## Results for crystals that contain iodine: band gaps

The band gaps of 18 crystals that contain iodine are listed below. They were computed with VASP 6.6.1, using r2SCAN. The geometry of each crystal was relaxed beforehand, using PBEsol. The mean atomic mass is not a result of the calculations. It follows from the formula.

| crystal | structure | band gap (eV) | mean atomic mass (u) |
|---|---|---|---|
| Cr5P4I4 | P3m1 | 0.000 | 69 |
| Sb2PIO | P4/nmm | 0.000 | 83 |
| K2SI3Br3 | R3m | 0.788 | 81 |
| CuI | zinc blende | 1.749 | 95 |
| AgAsPI | Pmm2 | 0.000 | 85 |
| NbSbAs2I2 | Imm2 | 0.000 | 103 |
| AgHgTeI | Pmma | 1.537 | 141 |
| AgAuHg2Te2I2 | Pmc2_1 | 0.862 | 152 |
| CsKPb2I6 | P4/mmm | 1.581 | 135 |
| TaCu3As2I2 | Imm2 | 0.000 | 97 |
| Ba2IClF2 | P4mm | 4.971 | 79 |
| TlBiI4 | Cmmm | 1.079 | 153 |
| In2IBr | Amm2 | 0.947 | 109 |
| TaI4 | P4/mcc | 0.000 | 138 |
| LuTi2S4I | P4/mmm | 0.000 | 66 |
| Cs2Mg2I3Br3 | Pm | 4.347 | 93 |
| RbTl2BiI6 | Fm-3m | 2.899 | 146 |
| Bi2Sb2P3I3 | Cm | 0.000 | 114 |

The 4 crystals that contain phosphorus have a mean band gap of 0.000 eV. For the others, the mean is 1.483 eV. For these crystals, the mean atomic mass and the band gap appear unrelated.